## How crystals that contain silicon differ in volume per atom, density, maximum zone-centre phonon frequency without LO shift and formation energy

Collected below are 10 crystals that contain silicon and their volume per atom, density, maximum zone-centre phonon frequency without LO shift and formation energy, each value the result of a MACE-MPA-0 calculation in MACE.

| crystal | volume per atom (Å³) | density (g/cm³) | max. phonon at Γ, no LO shift (cm⁻¹) | formation energy (eV/atom) |
|---|---|---|---|---|
| HfSi2GeO8 (R3m) | 21.19 | 2.8 | 1113 | −2.7324 |
| Si3CO8 (Cmmm) | 7.77 | 4.0 | 937 | −1.8296 |
| ZrSiPb2O6 (P4mm) | 13.01 | 8.0 | 858 | −2.2489 |
| SiSn2C (P2_1/m) | 21.39 | 5.4 | 590 | 0.4299 |
| Ca2Si2AsP2Cl3 (Cm) | 25.24 | 2.5 | 435 | −0.8581 |
| Ti2MoSi4Ge2 (C222) | 14.50 | 5.7 | 371 | −0.4598 |
| CaSi2 (R-3m) | 21.99 | 2.4 | 358 | −0.4055 |
| CoPtSi2 (P2_1) | 12.65 | 10.2 | 341 | −0.4659 |
| CoPtSi4 (P4/mmm) | 14.55 | 7.0 | 336 | −0.4435 |
| Mg2CuAuSi2 (F222) | 16.81 | 6.0 | 310 | −0.0192 |

- Where the formation energy is higher, the maximum zone-centre phonon frequency without LO shift is mostly lower.
- The tendency has exceptions, among them SiSn2C and CoPtSi2. Although the formation energy of SiSn2C is higher, at 0.4299 eV/atom against −0.4659 eV/atom, its maximum zone-centre phonon frequency without LO shift is higher: 590 cm⁻¹ against 341 cm⁻¹.
- Looking at maximum zone-centre phonon frequency without LO shift alone, HfSi2GeO8 leads with 1113 cm⁻¹, and Mg2CuAuSi2 trails with 310 cm⁻¹.
- On average, the maximum zone-centre phonon frequency without LO shift comes to 969 cm⁻¹ for the 3 crystals that contain oxygen, and to 392 cm⁻¹ for the rest.